# Calculated values of electron affinity, ionisation energy and minimum direct gap for sheets that contain sulfur

In the following table you will find 6 sheets that contain sulfur together with their electron affinity, ionisation energy and minimum direct gap. All of these numbers were calculated with optB88-vdW in Quantum ESPRESSO 7.5. For the structures themselves I relied on a prior relaxation with PBE+D3(BJ).

| crystal | form | electron affinity (eV) | ionisation energy (eV) | minimum direct gap (eV) |
|---|---|---|---|---|
| SnS2 | parallel, S over Sn | 5.7 | 6.937 | 1.48 |
| WS2 | turned 180°, S over S | 4.1 | 5.759 | 1.93 |
| Sb2S3 | 2 layers | 5.3 | 5.851 | 0.53 |
| WMoSe2S2 | single layer | 4.0 | 5.723 | 1.72 |
| MoS2 | single layer | 4.4 | 6.189 | 1.78 |
| HfS2 | 3 layers | 5.4 | 6.556 | 1.94 |

A larger electron affinity usually goes with a higher ionisation energy here. Compare Sb2S3 with MoS2. Although Sb2S3 has the larger electron affinity, 5.3 eV against 4.4 eV, its ionisation energy of 5.851 eV is lower than that of MoS2, 6.189 eV. Of all the crystals here, SnS2 has the highest ionisation energy (6.937 eV), while WMoSe2S2 has the lowest (5.723 eV).